Computed effective electron mass and band gap in crystals that contain platinum

In this table you will find 6 crystals that contain platinum. I computed their effective electron mass and band gap with LDA, running VASP. The geometries used here come from an earlier relaxation with PBE+D3(BJ), which is a different method. Unlike the other values, the mean atomic mass follows from the chemical formula and not from the calculations.

```
crystal,structure,electron mass (mₑ),mean atomic mass (u),band gap (eV)
PtSnS4,C2/m,0.92,73.67,0.7
HfPt3S8,C2/m,0.46,85.02,0.7
HfPtS4,P2/m,0.42,83.64,0.6
PtSn2S6,P-3m1,0.40,69.43,0.5
ZrPtS4,P2/m,0.43,69.09,0.5
PtSn2SeS5,P3m1,0.35,74.64,0.3
```

Where the effective electron mass is larger, the band gap is mostly larger as well. I would point to ZrPtS4 and HfPtS4 as a case that goes against this. Although ZrPtS4 has the larger effective electron mass (0.43 mₑ, compared with 0.42 mₑ), its band gap (0.5 eV) is smaller than that of HfPtS4 (0.6 eV). At one end of the range in effective electron mass stands PtSnS4 with 0.92 mₑ, at the other PtSn2SeS5 with 0.35 mₑ.